The following table gives calculated values of surface energy, band gap and mean nearest-neighbour distance for 11 films that contain nitrogen. The calculations were carried out in GPAW 26.7.0 at the PBE level.

| crystal | crystal structure | film | surface energy (J/m²) | band gap (eV) | mean nearest-neighbour distance (Å) |
|---|---|---|---|---|---|
| BN(110) | zinc blende | 11.5 Å | 2.778 | 2.48 | 1.5340 |
| B2PN(11-20) | R3m | 5.8 Å | -0.137 | 1.17 | 1.5776 |
| AlB2N3(100) | Imm2 | 6.8 Å | 1.694 | 2.25 | 1.5816 |
| MgGeN2(11-20) | P3m1 | 6.5 Å | 1.085 | 1.00 | 1.8706 |
| YAl3N4(11-20) | P3m1 | 4.9 Å | 1.371 | 1.57 | 1.8977 |
| HfNF(100) | Pmn2_1 | 8.3 Å | 1.853 | 1.93 | 2.0343 |
| TaNbN2(11-20) | P-6m2 | 4.5 Å | 2.447 | 0.00 | 2.0365 |
| ScAlN2(110) | P4/mmm | 4.3 Å | 1.045 | 1.03 | 2.0552 |
| TaN(10-10) | NiAs type | 5.1 Å | 2.069 | 0.00 | 2.1424 |
| Sr2InSbN4(100) | C2/m | 11.6 Å | 1.554 | 0.00 | 2.2946 |
| Cs4NF(010) | C2/m | 4.5 Å | 0.069 | 0.00 | 2.7314 |

Of all the crystals listed, Cs4NF(010) shows the largest mean nearest-neighbour distance (2.7314 Å) and BN(110) the smallest (1.5340 Å). As a rule, though not without exceptions, the crystals with a larger band gap are those with a smaller mean nearest-neighbour distance. Not all crystals follow the trend, as HfNF(100) and B2PN(11-20) show. The band gap is larger for HfNF(100) (1.93 eV versus 1.17 eV), but the mean nearest-neighbour distance of HfNF(100), 2.0343 Å, is larger than that of B2PN(11-20), 1.5776 Å.